The values in the table were not taken from experiment but calculated with PBE in CP2K: they gave the net spin moment per atom and degree of spin polarisation near the Fermi level of 19 crystals of space group P4/mmm. All crystal structures had been relaxed beforehand with PBEsol.

```json
[
  {"crystal": "Fe6NiPt", "net moment per atom (μB)": 2.17, "degree of spin polarisation (%)": 60.30},
  {"crystal": "Fe6AuPt", "net moment per atom (μB)": 2.06, "degree of spin polarisation (%)": 67.90},
  {"crystal": "FeCo2Ni", "net moment per atom (μB)": 1.63, "degree of spin polarisation (%)": 66.53},
  {"crystal": "FeCo2Cu", "net moment per atom (μB)": 1.53, "degree of spin polarisation (%)": 52.30},
  {"crystal": "CoPd", "net moment per atom (μB)": 1.13, "degree of spin polarisation (%)": 74.03},
  {"crystal": "CaFeO2", "net moment per atom (μB)": 0.76, "degree of spin polarisation (%)": 61.06},
  {"crystal": "MnGa2Co", "net moment per atom (μB)": 0.58, "degree of spin polarisation (%)": 16.08},
  {"crystal": "TaAlCo2", "net moment per atom (μB)": 0.48, "degree of spin polarisation (%)": 56.52},
  {"crystal": "Ba2TaFeO6", "net moment per atom (μB)": 0.43, "degree of spin polarisation (%)": 56.59},
  {"crystal": "TaFePb2O6", "net moment per atom (μB)": 0.42, "degree of spin polarisation (%)": 47.49},
  {"crystal": "MnAl2Ni", "net moment per atom (μB)": 0.28, "degree of spin polarisation (%)": 34.35},
  {"crystal": "AlGaNi6", "net moment per atom (μB)": 0.20, "degree of spin polarisation (%)": 50.81},
  {"crystal": "HfVO4", "net moment per atom (μB)": 0.17, "degree of spin polarisation (%)": 100.00},
  {"crystal": "Sr2Ir2O5", "net moment per atom (μB)": 0.16, "degree of spin polarisation (%)": 25.25},
  {"crystal": "RuSnPb2O6", "net moment per atom (μB)": 0.13, "degree of spin polarisation (%)": 3.29},
  {"crystal": "La2ZrNiO6", "net moment per atom (μB)": 0.11, "degree of spin polarisation (%)": 10.95},
  {"crystal": "Al3CoCu2", "net moment per atom (μB)": 0.10, "degree of spin polarisation (%)": 7.58},
  {"crystal": "TiNi2W", "net moment per atom (μB)": 0.07, "degree of spin polarisation (%)": 0.98},
  {"crystal": "Al4CoNiRh2", "net moment per atom (μB)": 0.04, "degree of spin polarisation (%)": 21.56}
]
```

The highest degree of spin polarisation near the Fermi level in the table belonged to HfVO4, at 100.00 %, while TiNi2W had the lowest degree of spin polarisation near the Fermi level, at 0.98 %. The table showed a tendency for the degree of spin polarisation near the Fermi level to be higher in crystals whose net spin moment per atom was larger. For FeCo2Cu compared with HfVO4, the tendency was reversed. The net spin moment per atom was 1.53 μB against 0.17 μB, while the degree of spin polarisation near the Fermi level was 52.30 % against 100.00 %, so FeCo2Cu had the larger net spin moment per atom and still the lower degree of spin polarisation near the Fermi level.